### Computed mean nearest-neighbour distance and formation energy for a set of crystals that contain tantalum

The following table reports the mean nearest-neighbour distance and formation energy of 10 crystals that contain tantalum. All values were computed at the PBE level with VASP.

| crystal | mean nearest-neighbour distance (Å) | formation energy (eV/atom) |
|---|---|---|
| Ta2Nb2AsP3 (Cm) | 2.55 | -0.89 |
| LiTaO3 (C2/c) | 1.97 | -2.68 |
| NaLiTa2O6 (Pmm2) | 2.01 | -2.66 |
| TaW2N3 (P-6m2) | 2.21 | -0.42 |
| HfTaV2N4 (P3m1) | 2.13 | -1.13 |
| HfTaGa4 (Pmmm) | 2.65 | -0.13 |
| TaW5N6 (Pm) | 2.19 | -0.26 |
| Ta3Sn (Pm-3n) | 2.74 | -0.03 |
| TaNb3C4 (Cmmm) | 2.24 | -0.63 |
| TaMo3N4 (R-3m) | 2.17 | -0.25 |

The data suggest that the mean nearest-neighbour distance is generally larger in crystals whose formation energy is higher. An exception is TaMo3N4: its formation energy (-0.25 eV/atom) is higher than that of Ta2Nb2AsP3 (-0.89 eV/atom), yet its mean nearest-neighbour distance (2.17 Å) is smaller than that of Ta2Nb2AsP3 (2.55 Å). The formation energy ranges from -2.68 eV/atom for LiTaO3 to -0.03 eV/atom for Ta3Sn.